### Computed Fermi velocity and density of states near the Fermi level for crystals that contain ruthenium

For 15 crystals that contain ruthenium, the Fermi velocity and density of states near the Fermi level have been calculated with PBE+SOC, using FLEUR. The results are collected in the table below. The geometries were not relaxed in the present calculations. They had been relaxed earlier with PBEsol.

| crystal | structure | mean Fermi velocity (×10⁵ m/s) | DOS within 0.2 eV of the Fermi level (states/eV per atom) |
|---|---|---|---|
| VRu | CsCl type | 3.097 | 1.540 |
| AuRu | WC type | 3.155 | 1.528 |
| CuRu | WC type | 3.597 | 1.241 |
| TaRu3 | Cu3Au type | 4.835 | 1.096 |
| Ti2AlRu | P4/mmm | 2.228 | 0.964 |
| Ru3W | Pmmm | 4.131 | 0.942 |
| ScRu | CsCl type | 5.125 | 0.905 |
| GaRu | CsCl type | 4.751 | 0.881 |
| TiAlRu2 | Heusler | 3.332 | 0.871 |
| Ti2RuMo | P4/mmm | 4.798 | 0.793 |
| RuSi2 | fluorite | 5.626 | 0.732 |
| TiAlRu2 | P4/mmm | 3.803 | 0.616 |
| AlRu | WC type | 5.981 | 0.550 |
| ZrRu | CsCl type | 6.388 | 0.301 |
| HfRu | CsCl type | 7.125 | 0.231 |

Of the crystals in the table, VRu has the highest density of states near the Fermi level, at 1.540 states/eV per atom, and HfRu the lowest, at 0.231 states/eV per atom. Crystals with a higher Fermi velocity tend to have a lower density of states near the Fermi level, although the relation is not strict. One departure from the trend concerns TaRu3 and TiAlRu2 (Heusler). With a Fermi velocity of 4.835 ×10⁵ m/s, TaRu3 lies above TiAlRu2 (Heusler) at 3.332 ×10⁵ m/s, but its density of states near the Fermi level, 1.096 states/eV per atom, is higher than that of TiAlRu2 (Heusler), 0.871 states/eV per atom.